The table lists the mean nearest-neighbour distance, maximum atomic spin moment and band gap of 8 crystals of space group I4_1md that contain oxygen. All values were calculated with PBEsol in VASP.

| crystal | mean nearest-neighbour distance (Å) | max. spin moment of an atom (μB) | band gap (eV) |
|---|---|---|---|
| MnCr2O4 | 1.9811 | 4.20 | 1.1 |
| TaCrO4 | 1.9427 | 2.74 | 0.9 |
| GdAgSeO | 2.3445 | 6.75 | 0.7 |
| VSiO4 | 1.7802 | 1.00 | 0.3 |
| VGeO4 | 1.8946 | 0.99 | 0.0 |
| HfVO4 | 1.9330 | 0.99 | 0.0 |
| V2SeO2 | 1.9774 | 1.13 | 0.0 |
| TiVO4 | 1.8550 | 0.94 | 0.0 |

In most cases, a larger band gap goes with a larger maximum atomic spin moment. An exception is MnCr2O4. Its band gap of 1.1 eV is larger than the 0.7 eV of GdAgSeO. Its maximum atomic spin moment of 4.20 μB is smaller than the 6.75 μB of GdAgSeO. The 5 crystals that contain vanadium have a mean band gap of 0.1 eV. The others have a mean of 0.9 eV. Band gaps calculated with PBEsol tend to be too small.